**Results for crystals that contain tungsten: density, mean nearest-neighbour distance and formation energy**

The table lists the density, mean nearest-neighbour distance and formation energy of 7 crystals that contain tungsten, calculated with r2SCAN in VASP.

| crystal | structure | density (g/cm³) | mean nearest-neighbour distance (Å) | formation energy (eV/atom) |
|---|---|---|---|---|
| W2Si | P-31m | 12.38 | 2.4373 | 0.5843 |
| W2Mo | Immm | 15.80 | 2.6414 | 0.3977 |
| CoW4P | P4/mcc | 16.40 | 2.4835 | -0.0598 |
| WMoSi4 | Cmmm | 8.10 | 2.5879 | -0.3847 |
| TiTaWC3 | I4mm | 11.73 | 2.1356 | -0.5884 |
| W3MoO12 | P4/mmm | 6.33 | 1.9008 | -2.2087 |
| Sr2CaWO6 | I4/m | 5.90 | 2.0943 | -3.0645 |

Crystals with a larger mean nearest-neighbour distance tend to have a higher formation energy as well, though not without exception. WMoSi4 and W2Si go against this tendency: WMoSi4 has the larger mean nearest-neighbour distance of the two (2.5879 Å against 2.4373 Å), yet its formation energy, -0.3847 eV/atom, is lower than that of W2Si, 0.5843 eV/atom. The largest mean nearest-neighbour distance in the table belongs to W2Mo, the smallest mean nearest-neighbour distance to W3MoO12.